The table below holds 13 crystals of space group P6_3mc that contain lead. Its columns give the mean nearest-neighbour distance and band gap. The values come from calculations with PBEsol in VASP 6.6.1.

| crystal | mean nearest-neighbour distance (Å) | band gap (eV) |
|---|---|---|
| HgPbTe2 | 2.89 | 0.30 |
| ZnPbSe2 | 2.56 | 0.80 |
| SiPb6O8 | 2.00 | 2.28 |
| SiPbC2 | 1.97 | 0.78 |
| ZnPbS2 | 2.45 | 0.60 |
| LaAuPb | 2.97 | 0.00 |
| GePb3C2 | 2.36 | 0.00 |
| CdPbSe2 | 2.70 | 0.97 |
| Ge3Pb | 2.54 | 0.00 |
| NdAuPb | 2.94 | 0.00 |
| RePbO3 | 2.06 | 0.00 |
| Si2PbC3 | 1.93 | 0.42 |
| MgPbSe2 | 2.66 | 1.18 |

Among the crystals that contain silicon, 3 in all, the mean band gap is 1.16 eV. Among the remaining ones it is 0.39 eV. In this table, knowing the band gap of a crystal tells us little about its mean nearest-neighbour distance.